**Overview of elastic constant C13 and volume per atom in crystals that contain indium**

The elastic constant C13 and volume per atom shown here for 18 crystals that contain indium come from PBEsol calculations run in VASP 6.6.1.

| crystal | structure | C13 (GPa) | volume per atom (Å³) |
|---|---|---|---|
| AlInO3 | R32 | 121.19 | 10.6 |
| InAlN2 | P4/mmm | 148.43 | 10.7 |
| Y2Sc5InN8 | P4/mmm | 110.53 | 12.2 |
| GaInCu2O4 | R-3m | 110.91 | 12.3 |
| Y2Sc4InN7 | I4mm | 112.85 | 12.4 |
| ScInCdO4 | R3m | 96.50 | 13.7 |
| InN | wurtzite | 88.27 | 15.5 |
| GaIn3H12 | R-3m | 9.72 | 15.5 |
| In2Ir | I4/mcm | 74.31 | 19.7 |
| In2CuAg | P-3m1 | 64.84 | 20.1 |
| Al2Ga2InP5 | R3m | 42.73 | 21.3 |
| Al3GaInP5 | R3m | 44.00 | 21.3 |
| Ga4In3P7 | R3m | 39.77 | 22.3 |
| Al2Ga2InAs5 | I-4m2 | 50.53 | 23.8 |
| Ga3In2SbAs4 | I-4m2 | 44.66 | 26.0 |
| In5As2P3 | R3m | 34.20 | 26.5 |
| GaIn4As5 | I-4 | 45.35 | 27.0 |
| In2BrCl | R-3m | 20.57 | 32.4 |

As a rule, a higher elastic constant C13 goes with a smaller volume per atom in this table, though not in every case. Against the tendency, GaIn4As5 has a higher elastic constant C13 than GaIn3H12 (45.35 GPa against 9.72 GPa) and still a volume per atom that is larger, 27.0 Å³ against 15.5 Å³. Of all entries, InAlN2 has the highest elastic constant C13, at 148.43 GPa, and GaIn3H12 the lowest, at 9.72 GPa.